## Calculated density and mean nearest-neighbour distance across crystals that contain nitrogen

We run Quantum ESPRESSO with PBE on 11 crystals that contain nitrogen and report their calculated density and mean nearest-neighbour distance in the table. The formula alone fixes the mean atomic mass, so the calculations do not affect it.

\begin{tabular}{lrrr}
\hline
crystal & mean atomic mass (u) & density (g/cm³) & mean nearest-neighbour distance (Å) \\
\hline
NiN (zinc blende) & 36.35 & 6.0 & 1.8699 \\
ZrTiN2 (Pmmn) & 41.78 & 6.4 & 2.1722 \\
NaSe2N (Imm2) & 48.73 & 2.8 & 1.9579 \\
Nb2CN (P4/mmm) & 52.96 & 8.0 & 2.2247 \\
AlIn3N4 (Pmc2\_1) & 53.43 & 6.1 & 2.0414 \\
GaSbN2 (P-4m2) & 54.87 & 6.0 & 2.0774 \\
Nb8N5 (Cmmm) & 62.56 & 8.1 & 2.1764 \\
GaIn2AsN2 (P3m1) & 67.05 & 6.1 & 2.2042 \\
Sr2BrN (R-3m) & 67.29 & 4.5 & 2.8036 \\
Hf3TiN4 (C2/m) & 79.92 & 11.8 & 2.2212 \\
Zr2Hf5N7 (C2/m) & 83.78 & 11.8 & 2.2596 \\
\hline
\end{tabular}

Sr2BrN shows the largest mean nearest-neighbour distance in the table (2.8036 Å), while NiN shows the smallest (1.8699 Å). Crystals with a larger mean nearest-neighbour distance mostly have a higher mean atomic mass as well. Nb2CN and Nb8N5 run against this tendency: Nb2CN has the larger mean nearest-neighbour distance of the two (2.2247 Å against 2.1764 Å), yet its mean atomic mass, 52.96 u, is lower than that of Nb8N5, 62.56 u. The mean nearest-neighbour distance barely separates Nb2CN (2.2247 Å) from Zr2Hf5N7 (2.2596 Å), yet their mean atomic mass differs clearly, at 52.96 u and 83.78 u.